**Computed values of maximum shift of a host atom and outward shift of the neighbours for point defects in crystals that contain silicon**

Calculations with optB88-vdW in CP2K gave the maximum shift of a host atom and outward shift of the neighbours of 7 point defects in crystals that contain silicon, which are collected in this table.

| crystal | crystal structure | defect | max. shift of a host atom (Å) | mean outward shift of neighbours (Å) |
|---|---|---|---|---|
| Hf2SiSnO8 | I-4m2 | Hf vacancy (8-fold site), cell of 23 atoms | 0.360 | 0.261 |
| Si11C | Pm | Si vacancy (site 8 of 11), cell of 23 atoms | 0.701 | 0.188 |
| SiGe4 | C2/m | Ge-on-Si antisite, cell of 30 atoms | 0.053 | 0.051 |
| Ni2Si | Pnma | Ni-on-Si antisite, cell of 24 atoms | 0.189 | 0.042 |
| Si3Ge7 | R3m | Si-on-Ge antisite (site 5 of 7), cell of 30 atoms | 0.053 | -0.049 |
| SiGe11 | Cm | Ge vacancy (site 11 of 11), cell of 23 atoms | 0.290 | -0.207 |
| Si3Ge4Sn | Pmm2 | Si vacancy (site 2 of 2), cell of 31 atoms | 0.429 | -0.238 |

The outward shift of the neighbours ranged from -0.238 Å for the Si vacancy in Si3Ge4Sn to 0.261 Å for the Hf vacancy in Hf2SiSnO8. The maximum shift of a host atom and the outward shift of the neighbours appeared unrelated across the table. Splitting the table into the 4 crystals that contain germanium and the rest gave mean outward shifts of the neighbours of -0.111 Å and 0.164 Å.